Density of states at the Fermi level, electron–phonon coupling constant, phonon-limited resistivity at 300 K and electron mean free path at 300 K for crystals that contain nitrogen

Below you will find 11 crystals that contain nitrogen. Their density of states at the Fermi level, electron–phonon coupling constant, phonon-limited resistivity at 300 K and electron mean free path at 300 K were computed with PBEsol in the unnamed code.

| crystal | structure | DOS at the Fermi level (states/eV per atom) | electron–phonon coupling λ | resistivity from phonons at 300 K (μΩ cm) | electron mean free path at 300 K (nm) |
|---|---|---|---|---|---|
| Zr3N | R-3c | 0.825 | 0.5 | 54.57 | 3.0 |
| Ti2AlN | P6_3/mmc | 0.496 | 0.3 | 18.14 | 8.7 |
| TiMo3N4 | P-6m2 | 0.459 | 0.7 | 35.91 | 2.9 |
| TiN | rock salt | 0.409 | 0.7 | 14.23 | 4.3 |
| ZrTiN2 | P4/mmm | 0.404 | 0.9 | 19.93 | 3.4 |
| Ti2N | I4_1/amd | 0.403 | 0.3 | 31.47 | 6.5 |
| Zr2AlN | P6_3/mmc | 0.384 | 0.3 | 23.16 | 7.8 |
| WMo3N4 | P-6m2 | 0.340 | 0.6 | 15.44 | 5.5 |
| ZrN | rock salt | 0.335 | 0.7 | 11.25 | 6.1 |
| HfN | rock salt | 0.303 | 0.7 | 11.18 | 6.0 |
| Zr2CN | P4/mmm | 0.246 | 0.5 | 13.32 | 9.2 |

The highest density of states at the Fermi level in the table belongs to Zr3N (0.825 states/eV per atom). The lowest density of states at the Fermi level belongs to Zr2CN (0.246 states/eV per atom). Crystals with a higher density of states at the Fermi level tend to have a higher phonon-limited resistivity at 300 K as well, though not in every case.

Compare Ti2AlN with Ti2N: Ti2AlN has a higher density of states at the Fermi level (0.496 states/eV per atom versus 0.403 states/eV per atom), and still its phonon-limited resistivity at 300 K of 18.14 μΩ cm is lower than the 31.47 μΩ cm of Ti2N. Here is a clean group trend in density of states at the Fermi level, decreasing at every step: TiN 0.409 states/eV per atom, ZrN 0.335 states/eV per atom, HfN 0.303 states/eV per atom.